Calculated density of states near the Fermi level, density, formation energy and mean nearest-neighbour distance of crystals that contain nitrogen

Below are SCAN values of density of states near the Fermi level, density, formation energy and mean nearest-neighbour distance for 10 crystals that contain nitrogen, all calculated with VASP 6.6.1.

```
crystal,DOS within 0.2 eV of the Fermi level (states/eV per atom),density (g/cm³),formation energy (eV/atom),mean nearest-neighbour distance (Å)
WN (WC type),0.49,16.23,-0.078,2.1876
Cr3GaN (Pm-3m),0.89,7.33,-0.109,2.0504
Ga2AsN (P3m1),0.12,5.69,-0.110,2.0913
Ga2PN (P3m1),0.06,4.92,-0.250,2.0676
HfMo3N4 (P2/m),0.42,10.49,-0.774,2.1847
TiMo2N (P4/nmm),0.56,8.27,-0.889,2.2064
TaVN2 (P-6m2),0.06,11.17,-1.288,2.1207
TiTaNbN3 (P3m1),0.42,9.74,-1.318,2.1526
Zr2HfTiN2 (Amm2),0.47,8.13,-1.409,2.1778
Hf4CN3 (Pm-3m),0.26,13.78,-1.797,2.2617
```

Across the table, a higher density and a larger mean nearest-neighbour distance generally occur together. TaVN2 runs against this trend: its density is higher than that of TiMo2N (11.17 g/cm³ against 8.27 g/cm³), yet its mean nearest-neighbour distance is smaller (2.1207 Å against 2.2064 Å). The largest mean nearest-neighbour distance in the table belongs to Hf4CN3 (2.2617 Å), the smallest mean nearest-neighbour distance to Cr3GaN (2.0504 Å).